Below are 6 point defects in crystals that contain titanium. For each, gap between filled and empty levels, change in volume per atom and distance to the site's neighbours were computed with HSE06 in the unnamed code.

| crystal | crystal structure | defect | gap between filled and empty levels (eV) | change in volume (%) | mean distance to neighbours (Å) |
|---|---|---|---|---|---|
| TiZnO3 | R3c | As-doped, cell of 40 atoms | 1.5 | 5.7 | 2.42 |
| SrTiO3 | I4/mcm | Ba-doped, cell of 40 atoms | 0.5 | 6.9 | 2.32 |
| BaTiO3 | P4mm | Ge-doped, cell of 30 atoms | 1.4 | 12.4 | 2.42 |
| PbTiO3 | P4mm | Li-doped, cell of 30 atoms | 0.0 | 1.9 | 2.24 |
| Zr3TiO8 | P-43m | Hf-doped, cell of 48 atoms | 5.3 | 0.7 | 1.99 |
| TiO2 | Pnma | 12.5% Sb | 0.0 | 2.9 | 2.03 |

No clear link between gap between filled and empty levels and distance to the site's neighbours appears here.